The table gives band gap and effective hole mass of 13 crystals that contain aluminium. These are calculated values, obtained with GLLB-SC in GPAW. Before these calculations, the structures were relaxed with PBE. Mean atomic mass is included for reference. It is derived from the formula alone.

| crystal | structure | band gap (eV) | mean atomic mass (u) | hole mass (mₑ) |
|---|---|---|---|---|
| ScAlO3 | R3c | 8.0 | 24 | 1.100 |
| Cs2Al2SO3 | R-3m | 6.6 | 50 | 2.329 |
| NbAlO4 | P-4m2 | 4.2 | 31 | 1.164 |
| GaAlN2 | R3m | 4.1 | 31 | 0.481 |
| Al3InN4 | Pm | 3.5 | 31 | 0.781 |
| GaAlN2 | P-6m2 | 2.9 | 31 | 0.604 |
| Al4C3 | R-3m | 2.7 | 21 | 0.787 |
| Al5GaAs6 | Pmm2 | 2.5 | 55 | 0.250 |
| Al4InBN6 | P3m1 | 2.4 | 26 | 0.847 |
| Al3InAs4 | P-43m | 2.1 | 62 | 0.245 |
| AlIn4P5 | Imm2 | 1.8 | 64 | 0.232 |
| Al5InSb6 | P31m | 1.5 | 82 | 0.217 |
| AlBAs2 | R3m | 0.8 | 47 | 0.216 |

The trend is positive. Crystals whose effective hole mass is larger usually show a larger band gap. The trend fails for Al4InBN6 and GaAlN2 (R3m). Of the two, Al4InBN6 has the larger effective hole mass, at 0.847 mₑ against 0.481 mₑ. Yet its band gap of 2.4 eV is smaller than the 4.1 eV of GaAlN2 (R3m). Grouped by whether they contain oxygen: mean band gap is 6.3 eV for the 3 that do and 2.4 eV for those that do not. ScAlO3 has the largest band gap in the table, at 8.0 eV. AlBAs2 has the smallest, at 0.8 eV.